# Ionisation energy, electron affinity and minimum direct gap in a set of films with (111) faces

The table below lists the ionisation energy, electron affinity and minimum direct gap of 19 films with (111) faces, calculated with HSE06@PBE in GPAW. Structural relaxation had been performed separately, with PBEsol, before the values reported here were computed.

```
crystal        crystal structure                               film  ionisation energy (eV)  electron affinity (eV)  minimum direct gap (eV)
Na4Ag2S3(111)                  –            11 Å, Ag at the surface                   6.111                     4.3                      1.8
Mg2Si(111)          antifluorite                             11.0 Å                   3.563                     2.6                      1.8
Si4F(111)                      –   13 Å, H-capped, F at the surface                   6.912                     5.4                      2.2
K2Na4S3(111)                   –             11 Å, K at the surface                   3.074                     0.8                      2.2
Si4Br(111)                     –  13 Å, H-capped, Br at the surface                   5.668                     4.2                      2.3
Si(111)                  diamond                   15.7 Å, H-capped                   5.064                     3.6                      2.4
Cs2TeI6(111)               Fm-3m                              6.7 Å                   6.160                     3.9                      2.4
Na2Te(111)          antifluorite                              8.4 Å                   4.649                     1.7                      2.9
Na2S(111)                      –            11 Å, Na at the surface                   4.792                     1.4                      3.4
C(111)                   diamond                    8.2 Å, H-capped                   4.266                     0.7                      3.6
Na3LiO2(111)                   –            13 Å, Li at the surface                   5.525                     1.9                      3.6
Li2Te(111)          antifluorite                             14.9 Å                   4.909                     1.5                      3.8
Cs2SnCl6(111)              Fm-3m                             17.9 Å                   7.849                     3.7                      4.1
SnF2(111)               fluorite                             10.0 Å                   6.471                     2.3                      4.3
PbF2(111)               fluorite                             10.2 Å                   7.623                     2.1                      5.7
Cs2HfCl6(111)              Fm-3m                             11.9 Å                   7.805                     2.0                      5.9
SrCl2(111)              fluorite                             12.0 Å                   8.226                     1.6                      6.9
CaCl2(111)              fluorite                              7.6 Å                   8.306                     1.7                      7.0
SrF2(111)               fluorite                             13.3 Å                   9.530                     1.0                      8.5
```

The ionisation energy ranges from 3.074 eV for K2Na4S3(111) to 9.530 eV for SrF2(111). Ordering the crystals by ionisation energy shows that the minimum direct gap mostly follows. Those with a higher ionisation energy usually have a larger minimum direct gap. The trend does not hold for all pairs. The ionisation energy of Na4Ag2S3(111) is higher than that of C(111) (6.111 eV against 4.266 eV), but its minimum direct gap is smaller (1.8 eV against 3.6 eV). The 4 crystals that contain chlorine have a mean ionisation energy of 8.046 eV, compared with 5.621 eV for the remaining ones.